The table below lists the calculated density, elastic constant C12 and mean nearest-neighbour distance of 13 crystals of space group R-3m that contain platinum, obtained with MACE-MPA-0 in MACE.

```
crystal	density (g/cm³)	C12 (GPa)	mean nearest-neighbour distance (Å)
NiCu2Pt	12.3	134.77	2.5445
PdPt3	18.4	190.43	2.7988
Ti2FePt3	12.9	135.82	2.6330
Hf2FePt3	16.5	153.12	2.6943
Cu5Pt	9.1	86.36	2.4303
Pt3Ru2	17.4	203.18	2.6936
NiAgPt2	15.4	158.14	2.6574
Mg2ZnPt3	11.5	81.37	2.6593
Cu4Pt	11.5	120.95	2.5673
ZnPtO2	10.2	89.75	1.9957
Zn4CdAu2Pt	12.3	95.71	2.6678
Zr2FePt3	13.4	140.97	2.7194
NaPt2S3	6.7	37.61	2.4783
```

There is a general trend for the elastic constant C12 to be higher where the density is higher. Mg2ZnPt3 does not fit this tendency: its density is higher than that of ZnPtO2 (11.5 g/cm³ against 10.2 g/cm³), yet its elastic constant C12 is lower (81.37 GPa against 89.75 GPa).